## Calculated distance to the site's neighbours, change in volume per atom and substitution energy for point defects in crystals that contain indium

Below are the distance to the site's neighbours, change in volume per atom and substitution energy of 11 point defects in crystals that contain indium. None of these numbers are measured. They come from SevenNet-0 calculations done in SevenNet.

| crystal | crystal structure | defect | mean distance to neighbours (Å) | change in volume (%) | substitution energy (eV) |
|---|---|---|---|---|---|
| InMo3Se3 | P6_3/m | Sb-doped, cell of 28 atoms | 2.84 | 1.3 | 1.2 |
| AlInCdO4 | R3m | Pb-doped, +1.5% biaxial strain in the (0001) plane, cell of 28 atoms | 2.30 | 1.3 | 2.2 |
| Al2GaInAsP3 | Cm | Cd-doped, cell of 48 atoms | 2.56 | 1.0 | 1.4 |
| Al2In3SbAs4 | R3m | Mg-doped, cell of 30 atoms | 2.66 | 0.9 | -0.3 |
| In2SiGeO7 | Cm | N-doped, cell of 33 atoms | 1.73 | 0.5 | 5.0 |
| Sc3In | Cu3Au type | Sn-doped, cell of 32 atoms | 3.21 | -0.1 | -0.6 |
| LiInO | P4/mmm | N-doped, cell of 24 atoms | 2.16 | -0.3 | 4.1 |
| AlIn | R-3m | Zn-doped, cell of 32 atoms | 3.02 | -1.3 | -0.2 |
| Al4GaInAs6 | C222 | S-doped, cell of 24 atoms | 2.42 | -1.4 | -0.5 |
| InAs | zinc blende | Zn-doped, cell of 32 atoms | 2.52 | -1.6 | -0.2 |
| In2SbAs | R3m | Zn-doped, cell of 28 atoms | 2.61 | -2.2 | 0.0 |

Of all the entries, Sn-doped Sc3In comes out with the largest distance to the site's neighbours (3.21 Å) and N-doped In2SiGeO7 with the smallest (1.73 Å). The substitution energy and the distance to the site's neighbours broadly run in opposite directions here. A higher substitution energy usually means a smaller distance to the site's neighbours, though not in every case. The trend does not hold everywhere. Sb-doped InMo3Se3 has a higher substitution energy than S-doped Al4GaInAs6 (1.2 eV vs. -0.5 eV), and still its distance to the site's neighbours (2.84 Å) is larger than that of S-doped Al4GaInAs6 (2.42 Å). The mean distance to the site's neighbours is 2.06 Å for the 3 crystals that contain oxygen and 2.73 Å for all the others.

The energies given are for neutral defects, taking the pure elements as the source and sink of atoms.